## Band gaps of crystals that contain sulfur

Below you'll find the band gaps of 7 crystals that contain sulfur. Everything was calculated in SIESTA 5.4.2 at the PBEsol level. Before any of this, the crystal structures were relaxed using rVV10. The mean atomic mass is fixed by the formula alone and isn't an output of the calculations.

| crystal | band gap (eV) | mean atomic mass (u) |
|---|---|---|
| W3MoS8 (P-6m2) | 0.82 | 75 |
| Ge4TeSe2S (Pm) | 0.71 | 76 |
| GeBi2Sb2S7 (P3m1) | 0.45 | 80 |
| GeSb2Te2S2 (R3m) | 0.37 | 91 |
| NaInS (Pma2) | 0.00 | 57 |
| LiInS (Pma2) | 0.00 | 51 |
| InAuS (Pma2) | 0.00 | 115 |

Between band gap and mean atomic mass there's no clear relation in this table. Averaged over the 3 crystals that contain indium, band gap comes to 0.00 eV. For all the others it's 0.59 eV.